In this section I turn to 8 point defects in crystals that contain palladium. Their distance to the site's neighbours and change in volume per atom, as listed below, come from calculations with CHGNet 0.3.0 that I carried out in the chgnet package.

```
crystal     crystal structure                                             defect  mean distance to neighbours (Å)  change in volume (%)
PdPt4                    C2/m  8.33% Ni, +0.5% biaxial strain in the (001) plane                           2.7564                  -1.5
MnFeNi4Pd2             P4/mmm  12.5% Cu, +0.5% biaxial strain in the (001) plane                           2.5402                  -1.0
PdSe2                    Pa-3                         Ir-doped, cell of 24 atoms                           2.5267                  -0.9
LaPd2Ge2                 Fmmm    25% Al, +1.6% biaxial strain in the (110) plane                           2.5197                  -0.1
InPd                   P4/mmm      25% Hg, +1% biaxial strain in the (001) plane                           2.8668                   0.1
FePd3              Cu3Au type                         Ga-doped, cell of 32 atoms                           2.7606                   0.8
TiNbPd2Si2             Pmn2_1                                           12.5% As                           2.6383                   0.9
HfTaPd2Si4                 Pm      25% Pt, −1% biaxial strain in the (100) plane                           2.6741                   1.1
```

Of the crystals in the table, HfTaPd2Si4 with 25% Pt has the largest change in volume per atom, 1.1 %, and PdPt4 with 8.33% Ni the smallest, -1.5 %. I have looked for a pattern linking distance to the site's neighbours and change in volume per atom in these data and found none that is clear. I find PdPt4 with 8.33% Ni and Ga-doped FePd3 almost equal in distance to the site's neighbours (2.7564 Å and 2.7606 Å), yet far apart in change in volume per atom (-1.5 % and 0.8 %).